Below are calculated values of the formation energy and lattice parameter a for 9 crystals of space group P312. The method is MACE-MPA-0+D3(BJ), and the program is MACE. The column with the mean atomic mass is not a computed result. It is derived from the formula.

```
crystal    mean atomic mass (u)  formation energy (eV/atom)   a (Å)
Si3GeO8                    23.7                     -2.6708  5.0600
SiGeO4                     27.5                     -2.3653  5.0903
TiGeO4                     30.7                     -2.4086  5.4884
SnSiO4                     35.1                     -2.1990  5.3046
CaSbAsO6                   37.0                     -2.0844  5.0790
GeSnO4                     42.6                     -1.6077  5.4152
ScInCu2O4                  43.9                     -1.8670  5.6837
SiPbCl6                    56.0                     -1.2427  6.8515
BiSbI6                    136.5                     -0.7670  7.4180
```

As a tendency, the mean atomic mass is higher in crystals whose lattice parameter a is larger. This does not hold for every pair. Compare TiGeO4 with CaSbAsO6. The lattice parameter a is larger for TiGeO4 (5.4884 Å) than for CaSbAsO6 (5.0790 Å). Still, the mean atomic mass of TiGeO4 is lower, at 30.7 u against 37.0 u.